# A look at crystals that contain silicon through their Debye temperature, density, Poisson's ratio and elastic constant C44

None of the numbers in this table were measured. They are the Debye temperature, density, Poisson's ratio and elastic constant C44 of 9 crystals that contain silicon, computed with PBE in CP2K.

\begin{tabular}{lrrrrr}
\hline
crystal & structure & elastic Debye temperature (K) & density (g/cm³) & Poisson's ratio & C44 (GPa) \\
\hline
Ta2SiC & P4/mmm & 437.1 & 11.9 & 0.2626 & 82.2 \\
WSiC2 & P3m1 & 543.3 & 8.4 & 0.2800 & 79.0 \\
YNi2Si2 & I4/mmm & 473.9 & 5.8 & 0.2751 & 86.5 \\
CrSi2 & P6\_222 & 802.6 & 5.1 & 0.1821 & 154.8 \\
SrIn2Si2 & I4/mmm & 179.6 & 4.9 & 0.3822 & 20.8 \\
ZnSiN2 & P-6m2 & 532.1 & 4.8 & 0.3540 & 110.5 \\
HfSiO4 & F-43m & 307.5 & 3.2 & 0.4042 & 28.9 \\
SiCO4 & F-43m & 788.7 & 2.1 & 0.3285 & 94.6 \\
Mg2Si & antifluorite & 573.1 & 2.0 & 0.1676 & 45.8 \\
\hline
\end{tabular}

No crystal here exceeds CrSi2 in Debye temperature, which reaches 802.6 K, and none falls below SrIn2Si2, at 179.6 K. There is a general tendency in the table for a higher Debye temperature to go along with a higher elastic constant C44.

Compare Mg2Si and YNi2Si2: the Debye temperature is higher for Mg2Si (573.1 K, against 473.9 K), while the elastic constant C44 is lower (45.8 GPa, against 86.5 GPa). Compare CrSi2 and SiCO4. Their Debye temperature hardly differs, at 802.6 K and 788.7 K, while their elastic constant C44 is clearly apart, at 154.8 GPa and 94.6 GPa.